Properties of crystals that contain titanium: net spin moment per atom, density of states near the Fermi level and degree of spin polarisation near the Fermi level

For 7 crystals that contain titanium, the net spin moment per atom, density of states near the Fermi level and degree of spin polarisation near the Fermi level were calculated with RPBE, using VASP, and are collected in the table. The calculations were performed on structures relaxed in advance with PBEsol. Values of mean atomic mass are taken from the formula and were not calculated.

| crystal | mean atomic mass (u) | net moment per atom (μB) | DOS within 0.2 eV of the Fermi level (states/eV per atom) | degree of spin polarisation (%) |
|---|---|---|---|---|
| Ti4FeNiIr2 (R-3m) | 86.3 | 0.048 | 0.8 | 21.21 |
| Ti4FeCuIr2 (R-3m) | 86.9 | 0.080 | 0.7 | 32.18 |
| Ti2O3 (R3m) | 28.7 | 0.163 | 0.6 | 22.60 |
| BaTi3O6 (R32) | 37.7 | 0.200 | 0.5 | 96.16 |
| Ti4FeCoIr2 (R-3m) | 86.3 | 0.288 | 0.6 | 49.57 |
| HfTiCrN3 (I4mm) | 53.4 | 0.355 | 0.4 | 5.62 |
| TiMnRh2 (Heusler) | 77.2 | 1.198 | 0.3 | 17.77 |

The largest net spin moment per atom in the table is found for TiMnRh2 (1.198 μB), the smallest for Ti4FeNiIr2 (0.048 μB). In general, the net spin moment per atom is smaller where the density of states near the Fermi level is higher. Not all crystals follow this pattern. For Ti4FeCoIr2, the density of states near the Fermi level is 0.6 states/eV per atom and thus higher than the 0.5 states/eV per atom of BaTi3O6, while the net spin moment per atom of Ti4FeCoIr2 (0.288 μB) is larger than that of BaTi3O6 (0.200 μB). Some of these crystals exist only on paper, and whether all of them can be made is not shown by calculations of this kind.